### Band gap and effective electron mass of crystals that contain tin

For 11 crystals that contain tin, the table gives band gap and effective electron mass. The values come from mBJ calculations that I run in VASP. The structures come from an earlier relaxation with HSE06, not with the method used here. The column with the mean atomic mass needs no calculation beyond the formula.

| crystal | band gap (eV) | mean atomic mass (u) | electron mass (mₑ) |
|---|---|---|---|
| BaSnO3 (cubic perovskite) | 2.307 | 61 | 0.2 |
| SrCaSn2O6 (P4/mmm) | 3.127 | 46 | 0.3 |
| SnSeS (I2_12_12_1) | 2.537 | 77 | 0.5 |
| SnSeS (Pc) | 2.486 | 77 | 0.5 |
| SnS2 (I-42d) | 2.982 | 61 | 0.6 |
| GeSnS4 (I-4) | 3.197 | 53 | 0.7 |
| Li8SnPbO8 (Amm2) | 3.492 | 28 | 0.8 |
| Li8SiSnO8 (Amm2) | 5.353 | 18 | 0.8 |
| Li8ZrSnO8 (Amm2) | 5.167 | 22 | 0.9 |
| Li8TiSnO8 (Amm2) | 5.357 | 19 | 1.0 |
| Ba3Ti2SnO9 (P-3m1) | 3.390 | 51 | 1.8 |

Crystals with a larger band gap mostly have a lower mean atomic mass, though not without exception. SnSeS (I2_12_12_1) and BaSnO3 go against this: SnSeS (I2_12_12_1) has the larger band gap (2.537 eV against 2.307 eV), yet its mean atomic mass is higher, 77 u against 61 u. Averaged over the crystals that contain lithium, 4 in all, the band gap is 4.842 eV. For the rest it is 2.861 eV. Of all the crystals here, Li8TiSnO8 comes out with the largest band gap (5.357 eV), while BaSnO3 has the smallest (2.307 eV). Whether all of these crystals can be made is not something these calculations show, and some exist only on paper.